The table lists the volume per atom and density of 14 crystals that contain titanium, calculated with r2SCAN in GPAW. The mean atomic mass comes from the chemical formula, not from the calculations.

```
crystal,structure,volume per atom (Å³),density (g/cm³),mean atomic mass (u)
Ti3Al2W3C4,P3m1,12.3,8.932,66.4
TiRh,P4/mmm,14.8,8.437,75.4
TiV2WGe8,C222,15.1,8.403,76.2
TiMoN2,P6_3/mmc,9.8,7.258,43.0
ZrHfTi2Si2Ge2,Pm,16.6,7.073,70.9
ZrTiInC,P-6m2,16.7,6.621,66.5
Ti3Sn,P6_3/mmc,17.8,6.113,65.6
Ti3BeGa2,P-3m1,14.7,5.508,48.7
SrTiO3,Amm2,12.0,5.076,36.7
TiC,rock salt,10.2,4.891,29.9
Ti3MoSi8,Amm2,14.1,4.544,38.7
MgTi4O8,R-3m,11.3,3.896,26.4
TiBN2Cl,I-4m2,12.0,3.369,24.4
TiO2,P3_221,19.7,2.243,26.6
```

The highest density in the table belongs to Ti3Al2W3C4, at 8.932 g/cm³, and the lowest to TiO2, at 2.243 g/cm³. In most pairs, the crystal with the higher mean atomic mass also has the higher density. The tendency fails for TiV2WGe8 and Ti3Al2W3C4. Although TiV2WGe8 has the higher mean atomic mass, 76.2 u against 66.4 u, its density of 8.403 g/cm³ is lower than the 8.932 g/cm³ of Ti3Al2W3C4. TiV2WGe8 has heavier atoms than Ti3Al2W3C4 yet the lower density. The explanation is its volume per atom of 15.1 Å³, against 12.3 Å³. Density is mean atomic mass divided by volume per atom, so a larger volume can outweigh heavier atoms. The 3 crystals that contain oxygen have a mean density of 3.738 g/cm³, the others one of 6.468 g/cm³.

These calculations say nothing about whether each crystal can be made, and some of them exist only on paper.